Table of mean nearest-neighbour distance, bulk modulus and shear modulus: crystals of space group Imm2

The following table holds 16 crystals of space group Imm2 together with their mean nearest-neighbour distance, bulk modulus and shear modulus, all calculated by me with PET-MAD-S 1.6 in UPET.

```
crystal        mean nearest-neighbour distance (Å)  bulk modulus (GPa)  shear modulus (GPa)
Mg3Te2Se                                      2.66                39.1                   15
Zr3HfTiN5                                     2.23               216.8                  135
Al2CuAg                                       2.63                98.4                   41
B3PN2                                         1.65               254.7                  231
Zn3Cd2TeSe4                                   2.54                51.9                   22
Ga3SbAs2                                      2.49                57.9                   37
TaNbTeC                                       2.44               145.5                   89
Ba4LiAuPt2As4                                 2.84                55.9                   30
Zn3CdHgSe5                                    2.50                55.0                   23
ZrHf4CN4                                      2.25               217.4                  144
AlGa2SbAs2                                    2.50                60.0                   36
ZnCd4Se5                                      2.57                50.1                   17
GeSn3Pb2                                      2.81                40.1                   17
In5As4P                                       2.61                57.1                   25
GaInTeS2                                      2.41                24.2                   16
Zr4NbC3N2                                     2.28               235.8                  158
```

Crystals with a larger mean nearest-neighbour distance mostly have a lower shear modulus. Not every pair follows this. For Al2CuAg the mean nearest-neighbour distance is 2.63 Å and for GaInTeS2 it is 2.41 Å, so Al2CuAg has the larger mean nearest-neighbour distance, yet the shear modulus of Al2CuAg, 41 GPa, is higher than that of GaInTeS2, 16 GPa. The same happens for Ba4LiAuPt2As4 and ZnCd4Se5. Of the two, Ba4LiAuPt2As4 has the larger mean nearest-neighbour distance (2.84 Å, compared with 2.57 Å for ZnCd4Se5), and still its shear modulus, 30 GPa, is higher than the 17 GPa I get for ZnCd4Se5.